The volume per atom and degree of spin polarisation near the Fermi level shown for these 16 crystals of four elements are calculated values, obtained with PBE in Quantum ESPRESSO.

```
crystal	volume per atom (Å³)	degree of spin polarisation (%)
FeNiC2O6 (R-3)	9.56	100.00
Sc2RuBiO6 (R3)	12.78	98.72
Li4MnCuO4 (P2/m)	9.83	98.51
Mn2FeCuSb2 (R3m)	17.59	97.59
MnFeCo3Pd3 (P4mm)	13.26	64.04
FeCoNiPd (Pmmm)	12.37	61.51
AlNiCuRu (F-43m)	12.70	61.01
MgZnFeNi (Pmm2)	13.54	40.36
Ba2MnCoO6 (P4/mmm)	12.43	29.28
La2ScTiO6 (P4/mmm)	12.95	23.47
Sc2CrSiN4 (P-6m2)	11.44	16.64
TiCr4CN4 (P3m1)	8.50	15.92
Zr3VCN3 (Amm2)	11.56	10.85
NbCrMo2N4 (P2/m)	9.84	1.83
BaRu2PbO6 (P4/mmm)	12.96	1.58
Mn2ZnAl4Ni (Pmmm)	13.37	0.97
```

There is no obvious trend linking volume per atom to degree of spin polarisation near the Fermi level among these crystals. The highest degree of spin polarisation near the Fermi level in the table belongs to FeNiC2O6, at 100.00 %, and the lowest degree of spin polarisation near the Fermi level to Mn2ZnAl4Ni, at 0.97 %.